Here are 8 point defects in crystals that contain boron with their change in volume per atom and distance to the site's neighbours. Every value was computed with PBEsol, and the runs were done in GPAW.

| crystal | crystal structure | defect | change in volume (%) | mean distance to neighbours (Å) |
|---|---|---|---|---|
| ReB2 | P6_3/mmc | C-doped, cell of 24 atoms | -0.662 | 1.7809 |
| B | R-3m | 2.08% Be | 0.807 | 1.8437 |
| LiBC | P6_3/mmc | Zn-doped, cell of 54 atoms | 3.098 | 1.8451 |
| B4C | R-3m | 2.08% Si | 1.872 | 1.9519 |
| AlBP2 | C2/m | 25% Ge | 2.300 | 2.0504 |
| W3MoB8 | P3m1 | 16.7% Zr | 2.186 | 2.4996 |
| Ga5BAs6 | P3m1 | Mg-doped, cell of 48 atoms | 2.148 | 2.5367 |
| BaB6 | Pm-3m | Sr-doped, cell of 28 atoms | -1.220 | 3.1111 |

Across this set, knowing the distance to the site's neighbours of a crystal says little about its change in volume per atom. At the top of the range, the distance to the site's neighbours of Sr-doped BaB6 is largest, at 3.1111 Å. At the bottom sits C-doped ReB2, with 1.7809 Å.